# Table of mean nearest-neighbour distance, minimum optical phonon frequency, formation energy and transverse speed of sound for crystals that contain bismuth

The table below lists the mean nearest-neighbour distance, minimum optical phonon frequency, formation energy and transverse speed of sound of 9 crystals that contain bismuth, all calculated with PBEsol in VASP.

| crystal | mean nearest-neighbour distance (Å) | min. optical phonon at Γ (cm⁻¹) | formation energy (eV/atom) | transverse speed of sound (km/s) |
|---|---|---|---|---|
| In3BiO6 (R3) | 2.16 | 106.7 | −1.5400 | 2.6 |
| BaLiBi (P-6m2) | 3.10 | 62.9 | −0.8115 | 1.8 |
| CdBi2O6 (P-31m) | 2.15 | 57.1 | −0.9199 | 2.1 |
| PtBi2 (Pa-3) | 2.78 | 41.7 | −0.2433 | 1.5 |
| Tl2BiSbSe4 (C2/m) | 2.97 | 39.4 | −0.3790 | 1.7 |
| BiSbTe2Se (C2) | 2.83 | 32.3 | −0.1108 | 1.0 |
| Ga2BiAs (P3m1) | 2.53 | 30.8 | −0.0494 | 2.0 |
| GaInBiAs (Pmm2) | 2.61 | 29.1 | −0.0376 | 1.8 |
| Au2Bi (cubic Laves) | 2.97 | 19.1 | −0.0686 | 1.3 |

No crystal in the table exceeds the transverse speed of sound of In3BiO6, at 2.6 km/s, and none falls below that of BiSbTe2Se, at 1.0 km/s. The transverse speed of sound generally moves against the mean nearest-neighbour distance. Crystals with a larger mean nearest-neighbour distance mostly show a lower transverse speed of sound, even if not all of them do. Not every crystal fits. BaLiBi has a mean nearest-neighbour distance of 3.10 Å and BiSbTe2Se one of 2.83 Å, so the mean nearest-neighbour distance of BaLiBi is larger. Yet the transverse speed of sound of BaLiBi is higher: 1.8 km/s against 1.0 km/s.